The table lists 9 crystals of the WC type together with their lattice parameter c, mean nearest-neighbour distance and density, as calculated with revPBE in GPAW. The mean atomic mass is given by the formula of each crystal and is not an output of the calculations.

```
crystal  c (Å)  mean nearest-neighbour distance (Å)  density (g/cm³)  mean atomic mass (u)
TaN      2.910                               2.2448             14.7                    97
AlCo     3.834                               2.4899              5.7                    43
NbP      3.345                               2.5532              6.4                    62
AlRu     3.935                               2.5831              7.4                    64
HfS      3.471                               2.6268             10.0                   105
AlPt     3.991                               2.6406             11.9                   111
RuRe     4.376                               2.7061             16.5                   144
VAl      4.439                               2.7379              4.4                    39
YTe      4.058                               3.1335              6.0                   108
```

As a rough rule here, the larger the lattice parameter c, the larger the mean nearest-neighbour distance. The trend does not hold for AlCo compared with NbP. With 3.834 Å against 3.345 Å, AlCo has the larger lattice parameter c, but its mean nearest-neighbour distance of 2.4899 Å is smaller than that of NbP, which is 2.5532 Å. None of the other crystals reaches the mean nearest-neighbour distance of YTe, which is 3.1335 Å, and none goes below that of TaN, which is 2.2448 Å.